# Calculated density of states near the Fermi level and net spin moment per atom of crystals that contain nitrogen

The table collects WC results from FLEUR MaX-R8.1 for the density of states near the Fermi level and net spin moment per atom of 7 crystals that contain nitrogen. We use crystal structures that were previously relaxed with PBEsol.

```
crystal   structure  DOS within 0.2 eV of the Fermi level (states/eV per atom)  net moment per atom (μB)
GaFe3N        Pm-3m                                                      1.138                     0.846
Fe2N          P-3m1                                                      1.066                     1.091
Co3PbN        Pm-3m                                                      0.953                     0.583
Co3InN        Pm-3m                                                      0.638                     0.518
ZrTi2VN4       P2/m                                                      0.440                     0.082
MnBeN2     P6_3/mmc                                                      0.362                     0.250
HfNbCrN3       P3m1                                                      0.359                     0.363
```

With 1.138 states/eV per atom, GaFe3N tops the table in density of states near the Fermi level, and HfNbCrN3 comes last with 0.359 states/eV per atom. Crystals with a larger net spin moment per atom tend to have a higher density of states near the Fermi level as well, although the trend is not strict. The tendency does not hold for HfNbCrN3 and ZrTi2VN4. With a net spin moment per atom of 0.363 μB, HfNbCrN3 exceeds ZrTi2VN4 (0.082 μB) in this respect, but its density of states near the Fermi level of 0.359 states/eV per atom is lower than that of ZrTi2VN4, which is 0.440 states/eV per atom.